Table of crystals of three elements with volume per atom and density

The table below lists the volume per atom and density of 8 crystals of three elements, all calculated with PW91 in SIESTA.

```
crystal  structure  volume per atom (Å³)  density (g/cm³)
Mg3ZnO4         Pm                 12.39            3.389
Si4GeC3      P-43m                 13.13            3.495
Ge3SnO8         C2                 15.09            4.259
CdCu4S5        R3m                 19.27            4.542
B7Sb4P3        R3m                 15.83            4.913
TaPF          Cmmm                 16.53            7.731
HfNbV4        R-3m                 15.82            8.313
RhIrO4        Cmmm                 10.80            9.206
```

For these crystals, knowing the density doesn't tell you much about the volume per atom. For reference, the density follows directly from two numbers: the mean atomic mass and the volume per atom. Divide the first (in u) by the second (in Å³) and multiply by 1.6605, and you have g/cm³. Of all the entries, RhIrO4 has the smallest volume per atom (10.80 Å³), while CdCu4S5 has the largest (19.27 Å³).